Screening results: mean nearest-neighbour distance and density for crystals that contain selenium

This table brings together the mean nearest-neighbour distance and density of 15 crystals that contain selenium. The numbers come from calculations with RPBE+D3 in VASP 6.6.1. One column, the mean atomic mass, is simply worked out from the formula rather than calculated.

| crystal | mean nearest-neighbour distance (Å) | density (g/cm³) | mean atomic mass (u) |
|---|---|---|---|
| Cd3HgSe4 (P-43m) | 2.672 | 6.01 | 106.71 |
| Hg4Se3S (P-43m) | 2.629 | 7.63 | 133.92 |
| CdSe (wurtzite) | 2.667 | 5.43 | 95.69 |
| Hg2SeS (P-4m2) | 2.612 | 7.54 | 128.05 |
| AlGaIn2Se6 (P-6m2) | 2.599 | 5.26 | 80.02 |
| ZnSe (zinc blende) | 2.461 | 5.22 | 72.18 |
| MgZn2CdSe4 (Pm) | 2.503 | 4.80 | 72.92 |
| Bi2SeS2 (P2/m) | 2.820 | 6.72 | 112.21 |
| In2SeS (Pmn2_1) | 2.605 | 5.39 | 85.17 |
| In2TeSe (R3m) | 2.779 | 5.35 | 109.05 |
| Li2Se (antifluorite) | 2.562 | 2.98 | 30.95 |
| HgSe (zinc blende) | 2.696 | 7.70 | 139.78 |
| Al4SeS3 (P3m1) | 2.360 | 2.58 | 35.38 |
| Hg4SeS3 (P-43m) | 2.595 | 7.45 | 122.19 |
| Bi2TeSeS (Pm) | 2.910 | 7.15 | 131.32 |

As a rule, though not without exceptions, a crystal with a higher mean atomic mass in this table also has a larger mean nearest-neighbour distance. Compare Hg4Se3S with Bi2SeS2: the mean atomic mass is higher for Hg4Se3S (133.92 u against 112.21 u), while the mean nearest-neighbour distance is smaller (2.629 Å against 2.820 Å). Hg4SeS3 and CdSe break the pattern as well: Hg4SeS3 has the higher mean atomic mass (122.19 u against 95.69 u), yet its mean nearest-neighbour distance is smaller than that of CdSe (2.595 Å against 2.667 Å). The largest mean nearest-neighbour distance belongs to Bi2TeSeS and the smallest mean nearest-neighbour distance to Al4SeS3, with 2.910 Å and 2.360 Å respectively.